### Point defects in crystals that contain oxygen and their calculated distance to the site's neighbours and change in volume per atom

Listed below are the distance to the site's neighbours and change in volume per atom of 9 point defects in crystals that contain oxygen. The numbers come from calculations with CHGNet 0.3.0 as the method and the chgnet package as the code.

| crystal | crystal structure | defect | mean distance to neighbours (Å) | change in volume (%) |
|---|---|---|---|---|
| La2O3 | P-3m1 | 11.1% P | 2.8395 | 10.37 |
| ZnO | zinc blende | Se-doped, cell of 32 atoms | 2.3864 | 4.08 |
| LaSc3B4O12 | R32 | 12.5% Ge | 1.7616 | 2.53 |
| MgO | rock salt | 3.7% Nb | 2.2498 | 1.43 |
| LaNbSi2O8 | I-4m2 | Ga-doped, cell of 48 atoms | 1.8350 | 1.35 |
| ZrHfO4 | I4_1/a | 12.5% N | 2.1630 | 0.83 |
| ScInO3 | R-3 | 25% Sn | 2.1366 | −0.28 |
| TiHClO | Pmm2 | 12.5% S | 2.3401 | −0.71 |
| SrCeO3 | P3m1 | Sc-doped, cell of 30 atoms | 2.2636 | −1.97 |

Between the change in volume per atom and the distance to the site's neighbours, no consistent trend can be seen here. The largest distance to the site's neighbours in this set belongs to La2O3 with 11.1% P (2.8395 Å) and the smallest to LaSc3B4O12 with 12.5% Ge (1.7616 Å).